In what follows, 8 point defects in crystals that contain gold are compared by their maximum shift of a host atom and defect formation energy, all calculated with PBEsol in VASP.

| crystal | crystal structure | defect | max. shift of a host atom (Å) | defect formation energy (eV) |
|---|---|---|---|---|
| Hf2CoAuSn2 | R3m | Hf vacancy (4-fold site), cell of 23 atoms | 0.131 | 3.6 |
| MgAuSn | half-Heusler | Sn vacancy, cell of 23 atoms | 0.098 | 1.9 |
| CsAuCl3 | I4/mmm | Cl interstitial, cell of 31 atoms | 2.379 | 0.6 |
| AlGaAu | I-4m2 | Au-on-Ga antisite, +4.5% biaxial strain in the (001) plane, cell of 24 atoms | 0.112 | 0.4 |
| AuPd | R-3m | Pd-on-Au antisite, cell of 32 atoms | 0.020 | 0.3 |
| Ag6AuPd | P4/mmm | Ag-on-Au antisite, cell of 32 atoms | 0.009 | 0.2 |
| Au2Pb | I4_1/amd | Pb-on-Au antisite, −0.8% biaxial strain in the (001) plane, cell of 24 atoms | 0.158 | 0.1 |
| Na4MgAu | I422 | Au-on-Na antisite, cell of 24 atoms | 1.011 | -0.5 |

Here the maximum shift of a host atom and the defect formation energy appear to vary independently of each other. Of the crystals listed, the Hf vacancy in Hf2CoAuSn2 has the highest defect formation energy, 3.6 eV, and the Au-on-Na antisite in Na4MgAu the lowest, -0.5 eV.

Only neutral defects are treated, and their energies are for atoms exchanged with the pure elements.